Work function and density of states near the Fermi level of films with (100) faces

The table below lists the work function and density of states near the Fermi level of 11 films with (100) faces, all calculated with PBE in VASP 6.6.1. The geometries came from an earlier relaxation with PBEsol.

<table>
<tr><th>crystal</th><th>crystal structure</th><th>film</th><th>work function (eV)</th><th>DOS within 0.2 eV of the Fermi level (states/eV per atom)</th></tr>
<tr><td>Ca5Si2C3O5(100)</td><td>–</td><td>9 Å, Si at the surface</td><td>4.077</td><td>0.55</td></tr>
<tr><td>BiAs(100)</td><td>C2/m</td><td>10.8 Å</td><td>4.237</td><td>0.14</td></tr>
<tr><td>TiGeSb(100)</td><td>P4/nmm</td><td>3.7 Å</td><td>4.256</td><td>0.86</td></tr>
<tr><td>Sb2PClO(100)</td><td>P4/nmm</td><td>5.8 Å</td><td>4.280</td><td>0.19</td></tr>
<tr><td>TiSi2(100)</td><td>Cmcm</td><td>7.0 Å</td><td>4.281</td><td>0.59</td></tr>
<tr><td>NbSiAs(100)</td><td>–</td><td>10 Å, As at the surface</td><td>4.439</td><td>0.41</td></tr>
<tr><td>NiPdSiGe(100)</td><td>Pmn2_1</td><td>6.8 Å</td><td>4.539</td><td>0.43</td></tr>
<tr><td>NiGe(100)</td><td>Pnma</td><td>10.6 Å</td><td>4.628</td><td>0.44</td></tr>
<tr><td>RhTe2(100)</td><td>Pnnm</td><td>5.4 Å</td><td>4.652</td><td>0.78</td></tr>
<tr><td>CoNiSi4(100)</td><td>P4/nmm</td><td>7.5 Å</td><td>4.962</td><td>0.41</td></tr>
<tr><td>RuB2(100)</td><td>Pmmn</td><td>5.7 Å</td><td>5.083</td><td>0.36</td></tr>
</table>

Within this set, knowing the density of states near the Fermi level of a crystal said little about its work function. The largest work function in the table was found for RuB2(100) (5.083 eV), the smallest work function for Ca5Si2C3O5(100) (4.077 eV). The 3 crystals that contain nickel had a mean work function of 4.710 eV, against 4.413 eV for the remaining crystals.